# Calculated mean nearest-neighbour distance and band gap of crystals of space group R-3m

The table lists the mean nearest-neighbour distance and band gap of 10 crystals of space group R-3m, as calculated with r2SCAN in VASP. Mean atomic masses are taken from the formulas and are not results of the calculations.

| crystal | mean nearest-neighbour distance (Å) | mean atomic mass (u) | band gap (eV) |
|---|---|---|---|
| Ti4NbN5 | 2.1255 | 35.44 | 0.0 |
| CuPtO2 | 1.9560 | 72.66 | 0.0 |
| AuPt | 2.8275 | 196.03 | 0.0 |
| TaNbGe2 | 2.6200 | 104.78 | 0.0 |
| Sc2Hf2InN5 | 2.2600 | 63.17 | 0.4 |
| AgBiS2 | 2.7989 | 95.24 | 0.8 |
| TiSn3S8 | 2.5112 | 55.04 | 0.9 |
| Y4InN5 | 2.4183 | 54.05 | 1.1 |
| NaAuBr2 | 2.9163 | 94.94 | 1.3 |
| Zn2Al3GaO8 | 1.9251 | 29.24 | 4.3 |

Among the listed crystals, the mean nearest-neighbour distance is largest for NaAuBr2, at 2.9163 Å, and smallest for Zn2Al3GaO8, at 1.9251 Å. In general, the mean atomic mass is higher where the mean nearest-neighbour distance is larger. This does not hold for every pair. Y4InN5 has a larger mean nearest-neighbour distance than CuPtO2 (2.4183 Å against 1.9560 Å), but a lower mean atomic mass (54.05 u against 72.66 u). Although the mean nearest-neighbour distance is nearly the same for AuPt (2.8275 Å) and AgBiS2 (2.7989 Å), their mean atomic mass is not: 196.03 u for AuPt, 95.24 u for AgBiS2.